For 11 crystals of three elements, the formation energy, volume per atom and density were calculated with PBE using VASP. The results are given in the table. The mean atomic mass is not a calculated result but follows directly from the chemical formula.

```
crystal   structure  formation energy (eV/atom)  volume per atom (Å³)  mean atomic mass (u)  density (g/cm³)
TaNbBi2          C2                        0.44                23.262                 173.0           12.346
NiCu2Ag      I4/mmm                        0.12                13.118                  73.4            9.293
Bi2CS            Cm                        0.63                21.885                 115.5            8.764
NbW3Si8        C2/m                       −0.37                13.934                  72.4            8.631
VMoN2        P4/mmm                       −0.50                 9.585                  43.7            7.575
ZnSnO2         R-3m                       −0.96                13.257                  54.0            6.767
ZnPdO2         Pmna                       −0.89                12.575                  50.9            6.728
Ni7PdSi8         Pm                       −0.49                12.592                  46.4            6.115
Ti4AlN5        R-3m                       −1.60                 9.401                  28.8            5.096
Ga2TeS         Ima2                       −0.33                26.550                  74.8            4.677
Al3CoN          R3m                       −0.13                13.060                  30.8            3.913
```

Crystals with a higher mean atomic mass tend to have a higher density, although not without exception. Compared with VMoN2, Ga2TeS has a higher mean atomic mass (74.8 u against 43.7 u) and nevertheless a lower density (4.677 g/cm³ against 7.575 g/cm³). Ga2TeS is the less dense of the two although its atoms are heavier, because its volume per atom is larger (26.550 Å³ against 9.585 Å³ for VMoN2). Grouping the table by whether the crystals contain nitrogen gives a mean density of 5.528 g/cm³ for those 3 crystals and 7.915 g/cm³ for the others. PBE commonly overestimates volumes by a small amount, which lowers the calculated densities slightly.